## Sheets that contain selenium compared by density of states near the Fermi level and mean nearest-neighbour distance

Using GPAW 26.7.0 and the PBEsol method, we computed the density of states near the Fermi level and mean nearest-neighbour distance for 10 sheets that contain selenium, and the table gathers them in one place.

```
crystal,DOS within 0.2 eV of the Fermi level (states/eV per atom),mean nearest-neighbour distance (Å)
GaAgSeS,0.7,2.42
ZnGeSe3,0.3,2.51
Ge2Se3S,0.3,2.48
W2SnSe3S3,0.5,2.48
In2TeSeS,0.2,2.70
NaGaSe2,1.3,2.66
GePb3Se7S,0.3,2.66
Re3SeS5,0.3,2.38
HgGeSe3,0.5,2.63
CdGeSe3,0.4,2.62
```

The density of states near the Fermi level does not appear to follow the mean nearest-neighbour distance in any clear way for this set of crystals. Of all the crystals in the table, NaGaSe2 has the highest density of states near the Fermi level, at 1.3 states/eV per atom, and In2TeSeS has the lowest, at 0.2 states/eV per atom.